Band gaps for a set of crystals of space group P3 that contain germanium

Here are calculated values for 12 crystals of space group P3 that contain germanium, covering band gaps, obtained with HSE06@PBE using GPAW. Before these calculations, all structures had been relaxed with PBE. Unlike the other columns, the mean atomic mass is simply worked out from the formula.

\begin{tabular}{lrr}
\hline
crystal & mean atomic mass (u) & band gap (eV) \\
\hline
Si2GeCO8 & 22.4 & 6.0 \\
RbKAl2Ge2O8 & 32.3 & 5.5 \\
Si2GeSnO8 & 31.3 & 4.6 \\
SiGeO4 & 27.5 & 5.6 \\
ZrSiGe2O8 & 32.7 & 5.4 \\
SiGe2SnO8 & 35.0 & 4.8 \\
Si3Ge & 39.2 & 0.9 \\
HfSiGe2O8 & 40.0 & 5.4 \\
SiGe2PbO8 & 42.4 & 3.4 \\
Si5GeSnC5 & 32.7 & 2.6 \\
GeSn3O8 & 46.4 & 3.7 \\
SiGeSn2O8 & 38.8 & 4.3 \\
\hline
\end{tabular}

Looking at the band gap, the extremes are Si2GeCO8 at 6.0 eV and Si3Ge at 0.9 eV. On the whole, a larger band gap goes along with a lower mean atomic mass in this set. The trend breaks for HfSiGe2O8 relative to Si5GeSnC5, where a larger band gap (5.4 eV rather than 2.6 eV) comes with a mean atomic mass that is higher, namely 40.0 u rather than 32.7 u. Likewise, the band gap of GeSn3O8 is larger than that of Si3Ge (3.7 eV compared with 0.9 eV), although its mean atomic mass (46.4 u) is higher than the 39.2 u found for Si3Ge.